## Calculated effective electron mass, minimum direct gap and effective hole mass, crystals that contain cadmium

Runs in GPAW with PBEsol gave the effective electron mass, minimum direct gap and effective hole mass of the 12 crystals that contain cadmium listed in the table. Structures used here came from an earlier relaxation with r2SCAN. Mean atomic masses were taken from the formulas, not from the calculations.

| crystal | electron mass (mₑ) | minimum direct gap (eV) | hole mass (mₑ) | mean atomic mass (u) |
|---|---|---|---|---|
| Cd4TeSeS2 (Cm) | 0.066 | 0.4 | 0.193 | 90.0 |
| ZnCd2HgS4 (P3m1) | 0.086 | 0.6 | 0.242 | 77.4 |
| Zn3Cd5Se4S4 (Cm) | 0.088 | 0.7 | 0.233 | 75.1 |
| Zn3CdSe3S (R3m) | 0.094 | 1.0 | 0.238 | 72.2 |
| BeCd2Se3 (Cc) | 0.110 | 1.2 | 0.306 | 78.5 |
| BeCd2SeS2 (P3m1) | 0.131 | 0.8 | 0.300 | 62.8 |
| Mg2Cd2Te2SeS (Pmm2) | 0.136 | 1.0 | 0.295 | 80.0 |
| CaMg2CdS4 (Cm) | 0.244 | 2.4 | 1.593 | 41.2 |
| Li2CdSnS4 (Pmn2_1) | 0.259 | 1.9 | 0.766 | 46.7 |
| MgCdC2S6 (R-3) | 0.491 | 1.3 | 1.093 | 35.3 |
| CdCO3 (R-3c) | 0.579 | 3.7 | 1.634 | 34.5 |
| TiCdCu2Se4 (I-42m) | 0.813 | 0.6 | 1.574 | 75.4 |

At the top of the range for effective hole mass stood CdCO3 with 1.634 mₑ, and at the bottom stood Cd4TeSeS2 with 0.193 mₑ. Crystals with a larger effective electron mass mostly had a larger effective hole mass as well. Mg2Cd2Te2SeS and BeCd2Se3 were one exception. Although Mg2Cd2Te2SeS had the larger effective electron mass (0.136 mₑ, against 0.110 mₑ for BeCd2Se3), its effective hole mass of 0.295 mₑ was smaller than the 0.306 mₑ of BeCd2Se3.